**Calculated net spin moments per atom for crystals that contain chromium**

We calculated net spin moments per atom for 15 crystals that contain chromium with PBEsol+U, using VASP, and put the results in the table below. The structures themselves were relaxed beforehand with PBEsol. The mean atomic mass is fixed by the formula alone and isn't an output of the calculations. Not all of these crystals are known to be makeable. Some exist only on paper, and calculations like these don't settle the question.

| crystal | structure | mean atomic mass (u) | net moment per atom (μB) |
|---|---|---|---|
| KCrO2 | C2/m | 30.8 | 0.000 |
| CrCuSnS4 | Imma | 51.8 | 0.000 |
| Cr2O3 | R-3c | 30.4 | 0.000 |
| NaCrO2 | C2/m | 26.7 | 0.000 |
| Sr2CrO4 | I4/mmm | 41.6 | 0.286 |
| La2VCrO6 | R-3 | 47.7 | 0.500 |
| CrO2 | P4_2/mnm | 28.0 | 0.667 |
| CrNF | Cmmm | 28.3 | 0.667 |
| NaCrSe2 | R-3m | 58.2 | 0.750 |
| CrCuS2 | R3m | 44.9 | 0.750 |
| KCrF3 | I4/mcm | 29.6 | 0.800 |
| MnCrN2F2 | Cmm2 | 28.8 | 0.833 |
| ScCrFeCoO6 | R3 | 30.8 | 1.200 |
| CrF2 | P2_1/c | 30.0 | 1.333 |
| Cr2FeCoO6 | R3 | 31.5 | 1.486 |

Between mean atomic mass and net spin moment per atom there's no clear relation in this table. Cr2O3 and CrF2 show that matching mean atomic mass doesn't mean matching net spin moment per atom: 30.4 u and 30.0 u for mean atomic mass, but 0.000 μB and 1.333 μB for net spin moment per atom.